# Table of distance to the site's neighbours and change in volume per atom for point defects in crystals that contain sulfur

Calculations with PBEsol in the unnamed code give the distance to the site's neighbours and change in volume per atom for each of the 12 point defects in crystals that contain sulfur in the table.

| crystal | crystal structure | defect | mean distance to neighbours (Å) | change in volume (%) |
|---|---|---|---|---|
| In2Ag2Se3S | C2 | O-doped, cell of 32 atoms | 2.22 | -2.846 |
| CdAg2SnSe2S2 | Fmm2 | O-doped, cell of 32 atoms | 2.24 | -2.437 |
| Mg2AlAgS4 | I-42m | Fe-doped, cell of 64 atoms | 2.30 | -0.641 |
| ZnCu2GeS4 | Pmn2_1 | 25% Ga | 2.31 | 1.102 |
| ZnCu2SiS4 | Pmn2_1 | As-doped, cell of 32 atoms | 2.33 | 1.086 |
| CuBS2 | I-42d | Ag-doped, cell of 40 atoms | 2.40 | 1.410 |
| CdS | wurtzite | 12.5% Ti | 2.40 | -0.885 |
| Cd5HgSe5S | R3 | Al-doped, cell of 24 atoms | 2.41 | -0.478 |
| Cd4SeS3 | P3m1 | 11.1% P | 2.47 | -0.376 |
| AlAgS2 | P3m1 | 12.5% Se | 2.48 | 2.237 |
| MgIn2S4 | spinel | Na-doped, cell of 28 atoms | 2.60 | 1.647 |
| CsCrS2 | R-3m | Sb-doped, cell of 28 atoms | 2.62 | 2.627 |

Of the crystals in the table, Sb-doped CsCrS2 has the largest distance to the site's neighbours (2.62 Å) and O-doped In2Ag2Se3S has the smallest distance to the site's neighbours (2.22 Å). The distance to the site's neighbours mostly follows the change in volume per atom: crystals with a larger change in volume per atom generally show a larger distance to the site's neighbours. Compare ZnCu2GeS4 with 25% Ga with Al-doped Cd5HgSe5S: the change in volume per atom is larger for ZnCu2GeS4 with 25% Ga (1.102 %) than for Al-doped Cd5HgSe5S (-0.478 %), while the distance to the site's neighbours of ZnCu2GeS4 with 25% Ga (2.31 Å) is smaller than that of Al-doped Cd5HgSe5S (2.41 Å). This is an exception to the tendency. Ag-doped CuBS2 and Cd4SeS3 with 11.1% P also go against the tendency. The change in volume per atom of Ag-doped CuBS2 is larger, 1.410 % compared with -0.376 %, but its distance to the site's neighbours is smaller, with 2.40 Å against 2.47 Å for Cd4SeS3 with 11.1% P. The 4 crystals that contain silver have a mean distance to the site's neighbours of 2.31 Å. For the others, the mean is 2.44 Å.